### Results for crystals of space group P-43m that contain phosphorus: effective hole mass, density and lattice parameter a

Below are calculated values for 10 crystals of space group P-43m that contain phosphorus. The table gives the effective hole mass, density and lattice parameter a, computed with PBEsol in GPAW. Unlike the other columns, the mean atomic mass was not calculated. It is taken from the formula.

<table>
<tr><th>crystal</th><th>hole mass (mₑ)</th><th>mean atomic mass (u)</th><th>density (g/cm³)</th><th>a (Å)</th></tr>
<tr><td>Li4Zn4As3P</td><td>0.14</td><td>45.42</td><td>4.6</td><td>5.837</td></tr>
<tr><td>Li4Zn4AsP3</td><td>0.19</td><td>38.09</td><td>4.0</td><td>5.735</td></tr>
<tr><td>Al4Sb3P</td><td>0.20</td><td>63.02</td><td>3.9</td><td>5.978</td></tr>
<tr><td>Au4PF</td><td>0.22</td><td>139.64</td><td>10.4</td><td>5.112</td></tr>
<tr><td>AlIn3P4</td><td>0.22</td><td>61.92</td><td>4.3</td><td>5.766</td></tr>
<tr><td>Al4As3P</td><td>0.26</td><td>45.46</td><td>3.4</td><td>5.632</td></tr>
<tr><td>Al4SbP3</td><td>0.28</td><td>40.33</td><td>3.0</td><td>5.642</td></tr>
<tr><td>Al4AsP3</td><td>0.31</td><td>34.47</td><td>2.7</td><td>5.527</td></tr>
<tr><td>Al3InP4</td><td>0.35</td><td>39.96</td><td>3.1</td><td>5.569</td></tr>
<tr><td>SrLiAl3P4</td><td>1.27</td><td>33.27</td><td>2.5</td><td>5.858</td></tr>
</table>

At the top of the range in effective hole mass is SrLiAl3P4, with 1.27 mₑ. At the bottom is Li4Zn4As3P, with 0.14 mₑ. As a tendency, the density is lower in crystals whose effective hole mass is larger. Au4PF and Li4Zn4AsP3 go against this. Au4PF has a larger effective hole mass (0.22 mₑ against 0.19 mₑ), yet its density is higher (10.4 g/cm³ against 4.0 g/cm³).